For 14 crystals that contain aluminium, the band gap and effective electron mass were calculated with r2SCAN using GPAW, and the results are collected below.

```
crystal         structure  band gap (eV)  electron mass (mₑ)
Y2Sc2AlN5            C2/m          0.709                 0.3
AlIn3N4                Pc          0.797                 0.1
Al3GaIn2Sb2As4         Cm          0.997                 0.1
AlIn2As2P            Imm2          1.054                 0.1
AlIn2As2P           I-4m2          1.113                 0.1
Al4Cu2AsPSe4         C222          1.224                 0.3
Al2CdTe4              I-4          2.205                 0.2
Mg2AlAgSe4          I-42m          2.365                 0.2
CaHfAl2O6          P4/mmm          2.599                 0.6
ScAl3N4              P3m1          3.443                 0.9
Al2SiGeO7              Cm          4.433                 0.5
NaAlSiO4             P6_3          4.739                 0.5
LuAl3O6                R3          5.923                 0.4
Al2O3                R-3c          7.205                 0.4
```

The band gap ranges from 0.709 eV for Y2Sc2AlN5 up to 7.205 eV for Al2O3. As a rule, the effective electron mass and the band gap go up together here, though not in every case. It does not hold for Y2Sc2AlN5 and AlIn2As2P (I-4m2). Here the crystal with the larger effective electron mass, Y2Sc2AlN5 (0.3 mₑ against 0.1 mₑ), is also the one whose band gap is smaller (0.709 eV against 1.113 eV). Averaged over the 5 crystals that contain oxygen, the band gap is 4.980 eV. For the rest it is 1.545 eV.